Calculated with LDA in GPAW, the band gap, mean nearest-neighbour distance and lattice parameter c of 10 crystals of space group P312 are summarized in the following table. It should be kept in mind that calculations of this kind say nothing about whether all of these crystals can be made. Several exist only on paper.

| crystal | band gap (eV) | mean nearest-neighbour distance (Å) | c (Å) |
|---|---|---|---|
| GaBiSO6 | 2.408 | 1.781 | 4.8393 |
| GaBiSeO6 | 1.507 | 1.886 | 4.8993 |
| GaWBiO6 | 1.418 | 1.964 | 4.8674 |
| GaBiTeO6 | 2.358 | 1.971 | 4.9285 |
| SrPtTeO6 | 2.398 | 1.997 | 5.2796 |
| V6PN2 | 0.000 | 1.999 | 4.4989 |
| V6AsN2 | 0.000 | 2.013 | 4.4844 |
| V6SbN2 | 0.000 | 2.045 | 4.4607 |
| V6BiN2 | 0.000 | 2.060 | 4.4693 |
| CdSnPbCl6 | 1.569 | 2.637 | 5.8368 |

There is a clear tendency for the lattice parameter c to be larger in crystals whose band gap is larger. For GaBiSO6 and CdSnPbCl6, the trend does not hold: the band gap is 2.408 eV for GaBiSO6 and 1.569 eV for CdSnPbCl6, whereas the lattice parameter c is 4.8393 Å and 5.8368 Å, respectively, so the lattice parameter c of GaBiSO6 is smaller. Separating the 4 crystals that contain vanadium from the rest gives mean lattice parameters c of 4.4783 Å and 5.1085 Å, respectively.